# Density of states near the Fermi level and formation energy for crystals that contain silicon

For 8 crystals that contain silicon I ran LDA calculations in ABINIT 10.8.3. The table shows the resulting density of states near the Fermi level and formation energy. The mean atomic mass in the table is taken from the formula and is not a calculation result.

```
crystal         DOS within 0.2 eV of the Fermi level (states/eV per atom)  formation energy (eV/atom)  mean atomic mass (u)
Si3Ge2C (P3m1)                                                        0.1                      0.3141                    40
NiPtSi2 (P4mm)                                                        0.2                     -0.5639                    77
NiPdSi2 (P4mm)                                                        0.3                     -0.5232                    55
NbSi2 (I4/mmm)                                                        0.3                     -0.5328                    50
NiIrSi2 (P4mm)                                                        0.4                     -0.5523                    77
CoNiSi2 (P4mm)                                                        0.5                     -0.5778                    43
VSi2 (P6_422)                                                         0.6                     -0.5798                    36
GaSiGeO6 (P2)                                                         0.9                     -2.0220                    30
```

GaSiGeO6 has the highest density of states near the Fermi level in the table at 0.9 states/eV per atom, and Si3Ge2C has the lowest density of states near the Fermi level at 0.1 states/eV per atom. Crystals with a higher density of states near the Fermi level mostly have a lower formation energy, though not in every case. I'd point to NiPdSi2 and NiPtSi2 as one exception. The density of states near the Fermi level is 0.3 states/eV per atom for NiPdSi2 and 0.2 states/eV per atom for NiPtSi2, while the formation energy is -0.5232 eV/atom for NiPdSi2 and -0.5639 eV/atom for NiPtSi2, so the formation energy of NiPdSi2 is higher despite its higher density of states near the Fermi level.